**Mean nearest-neighbour distance and work function across films that contain tantalum**

For 18 films that contain tantalum, the mean nearest-neighbour distance and work function given here were computed with PBEsol, using Quantum ESPRESSO.

| crystal | crystal structure | film | mean nearest-neighbour distance (Å) | work function (eV) |
|---|---|---|---|---|
| TaAlSi(001) | – | 8 Å, Al at the surface | 2.67 | 3.238 |
| HfTa2C3(110) | I4/mmm | 4.5 Å | 2.17 | 3.296 |
| TaNb2C3(010) | Immm | 4.4 Å | 2.13 | 3.405 |
| Ta3MoC2(10-10) | – | 11 Å, Mo at the surface | 2.13 | 3.709 |
| TiTa2C3(100) | C2/m | 13.2 Å | 2.15 | 3.771 |
| Ta2GaC(11-20) | P6_3/mmc | 4.6 Å | 2.25 | 3.905 |
| TaInS2(11-20) | P-6m2 | 9.8 Å | 2.51 | 4.151 |
| Ta2W4Mo3(001) | – | 14 Å, Ta at the surface | 2.70 | 4.182 |
| TiTaAl4(010) | Amm2 | 3.9 Å | 2.73 | 4.253 |
| TaSi2(0001) | P6_222 | 6.6 Å | 2.59 | 4.283 |
| TaNbN2(11-20) | P-6m2 | 7.3 Å | 2.13 | 4.297 |
| TaWSi4(010) | Cmmm | 8.0 Å | 2.53 | 4.299 |
| Ta2B(001) | Pbcn | 5.6 Å | 2.22 | 4.332 |
| HfTa3(010) | Cmmm | 11.8 Å | 2.82 | 4.394 |
| TaN(11-20) | WC type | 5.9 Å | 2.10 | 4.425 |
| Ta2V(110) | I4/mmm | 9.0 Å | 2.60 | 4.818 |
| TaW(010) | Cmm2 | 9.2 Å | 2.72 | 4.890 |
| TaWO4(100) | Cmmm | 3.5 Å | 1.95 | 6.078 |

Plotted against each other, the work function and the mean nearest-neighbour distance of these crystals scatter without a clear trend.